This entry covers 15 crystals that contain cadmium. Their minimum direct gap and effective electron mass were calculated with WC, using FLEUR. The crystal structures had been relaxed with PBEsol before these calculations. The mean atomic mass needs no calculation. The formula fixes it.

```
crystal             mean atomic mass (u)  minimum direct gap (eV)  electron mass (mₑ)
ZnCdGe2O6 (R3)                        42                    2.035                0.21
MgCdSn2O6 (R3)                        47                    1.814                0.23
CdF2 (fluorite)                       50                    3.440                0.37
MgIn4CdO8 (F-43m)                     52                    1.455                0.20
Be5CdSe6 (P3m1)                       53                    1.406                0.33
BeCdSeS (R3m)                         58                    1.822                0.18
Zn2Cd2SeS3 (P3m1)                     66                    0.680                0.11
CdS (zinc blende)                     72                    0.977                0.11
MgCdHgS3 (P3m1)                       72                    0.666                0.10
Cd2SeS (P-4m2)                        84                    0.652                0.07
CdSe (wurtzite)                       96                    0.515                0.05
ZnCdTeSe (Pmm2)                       96                    0.492                0.06
ZnCd2Te2Se (I-4m2)                   104                    0.524                0.05
Cd2TeSe (P-4m2)                      108                    0.394                0.04
CdPb3Te4 (R-3m)                      156                    0.659                0.13
```

The effective electron mass is largest for CdF2, with 0.37 mₑ. It is smallest for Cd2TeSe, with 0.04 mₑ. Sorting by effective electron mass roughly sorts by minimum direct gap in the same direction. The match is not exact. Compare Be5CdSe6 with BeCdSeS. The effective electron mass of Be5CdSe6 is larger, at 0.33 mₑ versus 0.18 mₑ. Its minimum direct gap, at 1.406 eV versus 1.822 eV, is smaller all the same.